The table below lists the lattice parameter a and maximum zone-centre phonon frequency without LO shift of 9 crystals of space group Fm-3m, calculated with rigid-ion Morse in LAMMPS. The mean atomic mass is not a result of the calculations but follows directly from the formula.

```
crystal    mean atomic mass (u)   a (Å)  max. phonon at Γ, no LO shift (cm⁻¹)
Sr2TiSnO6                 43.78   7.986                                 872.6
BaCaTi2O6                 36.91   7.864                                 847.4
BaSrGe2O6                 46.62   7.748                                 841.8
Ba2TiSnO6                 53.72   8.123                                 797.4
Sr6GeO8                   48.42  10.061                                 634.9
Ca2TiSnO6                 34.27   7.859                                 946.0
Sr6ZrO8                   49.66  10.205                                 681.7
Sr6SnO8                   51.49  10.174                                 613.6
Mg2ZrTiO6                 28.37   7.929                                1020.7
```

At 1020.7 cm⁻¹, the maximum zone-centre phonon frequency without LO shift of Mg2ZrTiO6 is the highest in the table, while Sr6SnO8 has the lowest, 613.6 cm⁻¹. Where the mean atomic mass is higher, the maximum zone-centre phonon frequency without LO shift is in most cases lower. For Ba2TiSnO6 and Sr6GeO8, the tendency is reversed. Although Ba2TiSnO6 has the higher mean atomic mass (53.72 u against 48.42 u), its maximum zone-centre phonon frequency without LO shift of 797.4 cm⁻¹ is higher than that of Sr6GeO8, 634.9 cm⁻¹. Down one group of the periodic table, with all else unchanged, the maximum zone-centre phonon frequency without LO shift decreases at every step: Ca2TiSnO6 946.0 cm⁻¹, Sr2TiSnO6 872.6 cm⁻¹, Ba2TiSnO6 797.4 cm⁻¹.